This table lists outward shift of the neighbours and defect formation energy for 19 point defects in crystals that contain aluminium, all calculated with PBE in VASP.

```
crystal      crystal structure                                                                 defect  mean outward shift of neighbours (Å)  defect formation energy (eV)
Al2GaSb3                  P3m1                   Sb vacancy (next to 1 Al and 3 Ga), cell of 23 atoms                                 -0.17                         2.679
AlGaInP3                  P3m1                    P vacancy (next to 3 Al and 1 Ga), cell of 35 atoms                                 -0.16                         4.039
Al3Ga2As2P3                 Cm                    Ga vacancy (next to 2 As and 2 P), cell of 29 atoms                                 -0.12                         3.965
Al2AsP                   P-4m2                                           Al vacancy, cell of 31 atoms                                 -0.07                         4.505
AlGa5N6                     Cm                              N vacancy (site 2 of 6), cell of 35 atoms                                 -0.06                         3.680
GaAlN2                      Cm                              N vacancy (site 5 of 6), cell of 35 atoms                                 -0.04                         4.654
AlInS3                     R-3                                           Al vacancy, cell of 29 atoms                                 -0.03                         4.638
Ti4Al11Ni                 P4mm                             Al vacancy (site 7 of 7), cell of 31 atoms                                 -0.03                         1.936
TiAl2                     Cmmm                             Al vacancy (site 3 of 3), cell of 35 atoms                                 -0.01                         1.763
AlCu                      R-3m                                    Al-on-Cu antisite, cell of 36 atoms                                  0.02                        -0.364
AlCuO2                P6_3/mmc                                    Al-on-Cu antisite, cell of 32 atoms                                  0.02                        -0.390
AlGaCu2O4                P-3m1                                    Ga-on-Al antisite, cell of 32 atoms                                  0.06                         3.005
AlInCu2O4                 R-3m                                           Cu vacancy, cell of 31 atoms                                  0.07                         1.095
GaAl3N4                   R-3m                                           Ga vacancy, cell of 31 atoms                                  0.08                         4.728
AlGaPN                     R3m                                     Ga-on-P antisite, cell of 28 atoms                                  0.10                         2.805
ScAlN2                    C2/m  Sc vacancy, +1% biaxial strain in the (11-20) plane, cell of 35 atoms                                  0.10                         8.217
Al2SbAs                  P-4m2                                    Sb-on-As antisite, cell of 32 atoms                                  0.14                         0.643
Y2ScAlN4                  P2/m                                           Al vacancy, cell of 31 atoms                                  0.19                         6.994
GaAlSb2                    R3m                                    Sb-on-Al antisite, cell of 28 atoms                                  0.26                         1.667
```

Sorting by outward shift of the neighbours doesn't put defect formation energy in any recognisable order here. The defects here are neutral, and their energies are for atoms exchanged with the pure elements.